What follows is a table of 9 crystals of three elements with their formation energy and volume per atom. None of the values is measured. All were calculated at the optPBE-vdW level using VASP 6.6.1.

```
crystal   structure  formation energy (eV/atom)  volume per atom (Å³)
PdSnH6          R-3                       0.243                 12.15
Ru2SiGe       P-3m1                      -0.320                 13.53
C4S3N5          P-1                       0.260                 14.25
Pt6SiGe2      P-62m                      -0.397                 15.72
BaCuGe3        I4mm                      -0.374                 22.08
ZnCd5Se6         C2                      -0.526                 25.90
Ga2TeS2      I4_1md                      -0.655                 26.73
In2TeS2      I4_1md                      -0.543                 32.69
La2BiTe    I4_1/amd                      -1.381                 35.88
```

Of all the crystals listed, La2BiTe has the largest volume per atom (35.88 Å³) and PdSnH6 the smallest (12.15 Å³). If we compare the volume per atom with the formation energy, the one generally rises as the other falls, though not in every case. The tendency does not always hold. For C4S3N5 the volume per atom is 14.25 Å³, for PdSnH6 it is 12.15 Å³. The formation energy of C4S3N5 is 0.260 eV/atom, which is higher than the 0.243 eV/atom of PdSnH6. Averaged over the 3 crystals that contain tellurium, the volume per atom comes to 31.77 Å³. For the remaining crystals the mean is 17.27 Å³.